Collected here are the electron affinity, mean nearest-neighbour distance, surface energy and band gap of 12 films that contain carbon. None of the values is taken from experiment, since each was obtained in an r2SCAN calculation with the unnamed plane-wave code.

| crystal | crystal structure | film | electron affinity (eV) | mean nearest-neighbour distance (Å) | surface energy (J/m²) | band gap (eV) |
|---|---|---|---|---|---|---|
| MgCN2(11-20) | P6_3/mmc | 6.5 Å | 1.8 | 1.439 | 0.79 | 3.88 |
| CaC2(001) | I4/mmm | 6.3 Å | 3.6 | 1.674 | 0.70 | 2.54 |
| Hf2CN4(10-11) | P-3m1 | 8.5 Å | 2.6 | 1.707 | 1.01 | 3.17 |
| SiC(100) | C2/m | 19.9 Å | 3.5 | 1.739 | 1.41 | 0.72 |
| SrB2C2(100) | I4/mcm | 10.8 Å | 3.1 | 1.742 | 1.90 | 1.42 |
| LaBC(100) | I4mm | 8.0 Å | 1.3 | 1.834 | 0.83 | 0.58 |
| Na5LiC6(010) | Imm2 | 6.1 Å | 0.9 | 1.865 | 0.46 | 3.91 |
| Ga2CO(11-20) | R3m | 9.9 Å | 4.4 | 1.902 | 1.21 | 0.21 |
| Si2GeC(11-20) | P3m1 | 3.5 Å | 4.4 | 1.915 | 0.41 | 0.28 |
| Si4GeC(110) | P-1 | 13.8 Å | 4.8 | 2.013 | 2.09 | 0.25 |
| K2PtC2(11-20) | P-3m1 | 10.2 Å | 1.4 | 2.028 | 0.43 | 0.77 |
| SnGeSiC(11-20) | R3m | 7.5 Å | 4.4 | 2.044 | 1.25 | 0.34 |

A general tendency emerges from the data, in that a smaller electron affinity is usually found in crystals with a larger band gap. Not all crystals follow the trend, as CaC2(001) and LaBC(100) show. The band gap is larger for CaC2(001) (2.54 eV versus 0.58 eV), but the electron affinity of CaC2(001), 3.6 eV, is larger than that of LaBC(100), 1.3 eV. For the 4 crystals that contain silicon, the mean band gap is 0.40 eV, and for all other crystals in the table it is 2.06 eV.